Table: volume per atom, elastic constant C33 and elastic constant C44 for crystals that contain tellurium

This table collects calculated volume per atom, elastic constant C33 and elastic constant C44 for 16 crystals that contain tellurium, obtained with Stillinger-Weber in LAMMPS. Unlike the other columns, the mean atomic mass needs no calculation. The formula gives it.

| crystal | structure | volume per atom (Å³) | C33 (GPa) | mean atomic mass (u) | C44 (GPa) |
|---|---|---|---|---|---|
| ZnHg2Te3 | P3m1 | 31.8 | 67.97 | 141.6 | 13.2 |
| CdHg4Te4Se | R3m | 32.6 | 69.65 | 150.4 | 14.5 |
| Cd4Hg4Te7Se | P3m1 | 33.0 | 72.20 | 139.0 | 16.2 |
| Hg5TeSe2S2 | I-4m2 | 27.9 | 74.35 | 135.3 | 23.2 |
| Zn3CdTe4 | P3m1 | 29.7 | 76.69 | 102.4 | 17.2 |
| Zn3HgTe4 | P6_3mc | 29.6 | 77.08 | 113.4 | 16.8 |
| Cd3HgTe3Se | R3m | 32.3 | 77.12 | 124.9 | 18.2 |
| Cd4Te2SeS | P-42m | 29.9 | 77.49 | 102.0 | 30.5 |
| Zn5CdTe6 | P3m1 | 29.3 | 78.04 | 100.4 | 17.6 |
| Cd4TeSe2S | P-42m | 28.4 | 83.90 | 95.9 | 33.7 |
| Zn3Cd3Te5Se | P3m1 | 30.0 | 85.64 | 104.2 | 20.1 |
| Zn2Cd2TeSe3 | R3m | 26.4 | 96.71 | 90.0 | 24.1 |
| ZnCd3TeSe3 | P3m1 | 27.9 | 101.60 | 95.9 | 27.1 |
| Zn6TeSe5 | P3m1 | 23.8 | 101.99 | 76.2 | 24.3 |
| Zn4Hg4Te3SeS4 | P3m1 | 26.0 | 105.10 | 103.4 | 22.6 |
| Zn3CdTeS3 | P3m1 | 23.3 | 131.75 | 66.5 | 30.3 |

The mean atomic mass and the elastic constant C33 tend to move in opposite directions in this table. A crystal with a higher mean atomic mass will most often have a lower elastic constant C33. A few may break the pattern. Here is a case that breaks the rule. Zn4Hg4Te3SeS4 has a mean atomic mass of 103.4 u, Cd4TeSe2S one of 95.9 u. So the mean atomic mass is higher for Zn4Hg4Te3SeS4. Its elastic constant C33 is 105.10 GPa, though, and that is higher than 83.90 GPa for Cd4TeSe2S. A similar mean atomic mass does not mean a similar elastic constant C33. Zn3CdTe4 and Zn4Hg4Te3SeS4 show this. The mean atomic mass is 102.4 u against 103.4 u, but the elastic constant C33 is 76.69 GPa against 105.10 GPa. Which crystal has the highest elastic constant C33? It is Zn3CdTeS3, at 131.75 GPa. The lowest belongs to ZnHg2Te3, at 67.97 GPa. Look at the 10 crystals that contain zinc. On average their elastic constant C33 is 92.26 GPa. For all the others it is 75.78 GPa.